Data for crystals of three elements: density, effective hole mass and volume per atom

I used the unnamed code with HSE06 to calculate the density, effective hole mass and volume per atom of 6 crystals of three elements. The table collects the results.

| crystal | density (g/cm³) | hole mass (mₑ) | volume per atom (Å³) |
|---|---|---|---|
| Zn2TeSe (P-4m2) | 5.4 | 0.3 | 25.995 |
| AlInSe2 (Pmmn) | 5.0 | 0.2 | 24.778 |
| Al2AsP (P2_1/m) | 3.0 | 0.2 | 22.430 |
| Sr3NiO4 (Pm-3m) | 5.2 | 1.0 | 15.368 |
| MgNb2O6 (C2/m) | 4.6 | 2.3 | 12.361 |
| Mg3BeC2 (Pn-3m) | 2.5 | 0.4 | 11.691 |

No crystal here has a volume per atom above that of Zn2TeSe (25.995 Å³) or below that of Mg3BeC2 (11.691 Å³). I find that a higher density usually goes with a larger volume per atom here. The tendency does not hold for Sr3NiO4 and AlInSe2. The density of Sr3NiO4 is higher (5.2 g/cm³ against 5.0 g/cm³), but its volume per atom (15.368 Å³) is smaller than that of AlInSe2 (24.778 Å³). For reference, density equals mean atomic mass divided by volume per atom. If the mass is given in u and the volume in Å³, a factor of 1.6605 converts the result to g/cm³.